# Crystals of space group R32 that contain nitrogen: mean nearest-neighbour distance and lattice parameter c

This table lists mean nearest-neighbour distance and lattice parameter c for 6 crystals of space group R32 that contain nitrogen, all calculated with MACE-MPA-0+D3(BJ) in MACE 0.3.16.

| crystal | mean nearest-neighbour distance (Å) | c (Å) |
|---|---|---|
| Al5GaN6 | 1.895 | 12.676 |
| ScAl5N6 | 1.909 | 12.708 |
| Al5InN6 | 1.908 | 13.003 |
| Al5BN6 | 1.733 | 13.405 |
| Na2NbNO6 | 1.691 | 16.178 |
| AlB5N6 | 1.482 | 19.023 |

Crystals with a larger lattice parameter c mostly have a smaller mean nearest-neighbour distance. It doesn't hold for ScAl5N6 compared with Al5GaN6. Its lattice parameter c is larger (12.708 Å against 12.676 Å), yet its mean nearest-neighbour distance, at 1.909 Å, is larger than that of Al5GaN6, at 1.895 Å. ScAl5N6 has the largest mean nearest-neighbour distance here, 1.909 Å. At the other end is AlB5N6, with 1.482 Å.